For 7 films with (11-20) faces, ionisation energy and band gap were calculated with PBE+D3(BJ) in VASP, and the table gives the results. Structures come from an earlier relaxation with PBE.

```
crystal	crystal structure	film	ionisation energy (eV)	band gap (eV)
RbLuSO(11-20)	R3m	3.7 Å	4.84	2.8
RbKH2(11-20)	R-3m	4.1 Å	3.42	2.4
AlBiO3(11-20)	R3c	5.4 Å	5.09	2.4
MgZnO2(11-20)	R-3m	6.1 Å	4.91	1.0
AlIn2SbAs2(11-20)	P3m1	8.7 Å	4.92	1.0
Al2AsP(11-20)	R3m	9.9 Å	5.48	0.9
Al5As2P3(11-20)	R3m	5.9 Å	5.45	0.4
```

A larger band gap tends to go with a lower ionisation energy, with some exceptions. The tendency fails for AlBiO3(11-20) and MgZnO2(11-20): band gap 2.4 eV against 1.0 eV, ionisation energy 5.09 eV against 4.91 eV. The crystal with the larger band gap, AlBiO3(11-20), has the higher ionisation energy. The 3 crystals that contain arsenic have a mean band gap of 0.8 eV, the others one of 2.1 eV. RbLuSO(11-20) has the largest band gap in the table, 2.8 eV. The smallest belongs to Al5As2P3(11-20), with 0.4 eV.